Calculated volume per atom and density for crystals of space group Cm

For 14 crystals of space group Cm, the volume per atom and density were calculated with PBEsol using GPAW 26.7.0. The results are collected in the following table.

| crystal | volume per atom (Å³) | density (g/cm³) |
|---|---|---|
| Si4GeC3 | 12.45 | 3.684 |
| K2Cu2Br3Cl3 | 24.80 | 3.691 |
| Si8GeSn3 | 23.47 | 3.852 |
| Na4TiZn2SnSe6S2 | 24.29 | 3.962 |
| Si5Ge3SnC3 | 16.07 | 4.418 |
| Al4Ga2Sb3As3 | 25.81 | 4.489 |
| ZrSiC2 | 13.15 | 4.526 |
| Zn3CdSeS3 | 21.28 | 4.717 |
| AlIn5As2P4 | 25.30 | 4.785 |
| Ge2BiSbS5 | 23.05 | 5.093 |
| CsRbGa6 | 25.19 | 5.247 |
| BaSrAs2O6 | 14.42 | 5.422 |
| Sn4Pb2TeSe2S3 | 26.31 | 6.684 |
| CoNiPt2 | 12.95 | 16.275 |

Of all crystals listed, CoNiPt2 shows the highest density (16.275 g/cm³). At the other end of the range stands Si4GeC3, with 3.684 g/cm³. Knowledge of the volume per atom of a crystal in this table gives little indication of its density. The relation used throughout is that density is the ratio of mean atomic mass to volume per atom. A factor of 1.6605 converts from u per Å³ to g/cm³. The crystals ZrSiC2 and CoNiPt2 have nearly the same volume per atom (13.15 Å³ and 12.95 Å³) but clearly different values of density (4.526 g/cm³ and 16.275 g/cm³).